### Comparison of work function, surface energy and net spin moment per atom across films with (001) faces that contain copper

Calculations with PBEsol in VASP 6.6.1 were carried out for 8 films with (001) faces that contain copper, and the resulting work function, surface energy and net spin moment per atom are tabulated below.

```
crystal	crystal structure	film	work function (eV)	surface energy (J/m²)	net moment per atom (μB)
CoCu5(001)	P2/m	12.4 Å	4.96	1.7	0.23
Ni2Cu3(001)	C2/m	15.9 Å	4.80	2.6	0.07
NiCu(001)	P4/nmm	14.1 Å	4.74	1.8	0.18
CoCu2(001)	I4/mmm	16.5 Å	4.73	1.8	0.54
CoCu3(001)	Cmcm	7.0 Å	4.69	2.1	0.39
Ni2Cu2Ru(001)	C2/m	4.1 Å	4.50	2.1	0.29
Co2Cu3(001)	Immm	6.3 Å	4.47	3.2	0.74
MnCu2Sn(001)	Cmcm	8.6 Å	4.39	1.2	0.93
```

As a rule, though not without exceptions, the work function is smaller for those crystals whose net spin moment per atom is larger. Exceptions do occur. For CoCu2(001), a net spin moment per atom of 0.54 μB is found together with a work function of 4.73 eV, and for Ni2Cu2Ru(001), a net spin moment per atom of 0.29 μB together with a work function of 4.50 eV. Thus CoCu2(001) has the larger net spin moment per atom, but its work function is larger. The largest net spin moment per atom in the table is found for MnCu2Sn(001), at 0.93 μB, and the smallest net spin moment per atom for Ni2Cu3(001), at 0.07 μB. A mean net spin moment per atom of 0.18 μB is obtained for the 3 crystals that contain nickel, and one of 0.57 μB for the rest.